Computed density of states near the Fermi level and work function for films that contain antimony

This table gathers density of states near the Fermi level and work function for 6 films that contain antimony. All of them came from RPBE calculations run in SIESTA. All crystal structures had been relaxed beforehand using PBEsol.

| crystal | crystal structure | film | DOS within 0.2 eV of the Fermi level (states/eV per atom) | work function (eV) |
|---|---|---|---|---|
| Ru3Sb(111) | Cu3Au type | 4.5 Å | 1.63 | 4.01 |
| In2SbN(100) | – | 12 Å, N at the surface | 0.38 | 4.55 |
| InSb(100) | – | 12 Å, Sb at the surface | 0.40 | 4.02 |
| In2SbP(100) | – | 12 Å, P at the surface | 0.53 | 4.17 |
| In2SbAs(100) | – | 12 Å, As at the surface | 0.44 | 4.07 |
| Mn2Sb(100) | P4/nmm | 3.9 Å | 0.91 | 3.88 |

Broadly, the crystals with the larger work functions were those with the lower densities of states near the Fermi level. One exception was In2SbP(100) compared with InSb(100). Its work function was larger, at 4.17 eV versus 4.02 eV, but its density of states near the Fermi level, at 0.53 states/eV per atom, was higher than the 0.40 states/eV per atom of InSb(100).